Here we collect calculated change in volume per atom and distance to the site's neighbours for 12 point defects in crystals that contain cadmium. The calculations used CHGNet 0.3.0 and were run in the chgnet package.

<table>
<tr><th>crystal</th><th>crystal structure</th><th>defect</th><th>change in volume (%)</th><th>mean distance to neighbours (Å)</th></tr>
<tr><td>MgCd3Te4</td><td>R3m</td><td>25% As</td><td>−4.328</td><td>2.6920</td></tr>
<tr><td>Cd2SnSe3</td><td>P-3m1</td><td>Ga-doped, cell of 24 atoms</td><td>−2.184</td><td>2.8042</td></tr>
<tr><td>Cd5Te4S</td><td>R3m</td><td>As-doped, cell of 30 atoms</td><td>−1.345</td><td>2.6332</td></tr>
<tr><td>MgCdTeS</td><td>P3m1</td><td>Cu-doped, +1% biaxial strain in the (0001) plane, cell of 36 atoms</td><td>−1.215</td><td>2.5608</td></tr>
<tr><td>HfCdO3</td><td>R3c</td><td>Ta-doped, cell of 30 atoms</td><td>−0.589</td><td>2.0192</td></tr>
<tr><td>Cd5Te2Se2S</td><td>R3m</td><td>25% Sb</td><td>−0.298</td><td>2.8214</td></tr>
<tr><td>Cd4SeS3</td><td>P3m1</td><td>11.1% P</td><td>−0.220</td><td>2.5160</td></tr>
<tr><td>Cd2SeS</td><td>R-3m</td><td>As-doped, cell of 28 atoms</td><td>0.103</td><td>2.7841</td></tr>
<tr><td>CdS</td><td>wurtzite</td><td>In-doped, cell of 36 atoms</td><td>0.258</td><td>2.5235</td></tr>
<tr><td>Al2CdSe4</td><td>I4_1/amd</td><td>In-doped, cell of 28 atoms</td><td>0.735</td><td>2.6520</td></tr>
<tr><td>Cd2TeS</td><td>P3m1</td><td>16.7% Sb, +3% biaxial strain in the (0001) plane</td><td>1.512</td><td>2.7984</td></tr>
<tr><td>CaCd5O6</td><td>C2/m</td><td>S-doped, cell of 24 atoms</td><td>5.001</td><td>2.5937</td></tr>
</table>

We see no clear trend connecting the change in volume per atom to the distance to the site's neighbours here. The distance to the site's neighbours is largest for Cd5Te2Se2S with 25% Sb (2.8214 Å) and smallest for Ta-doped HfCdO3 (2.0192 Å).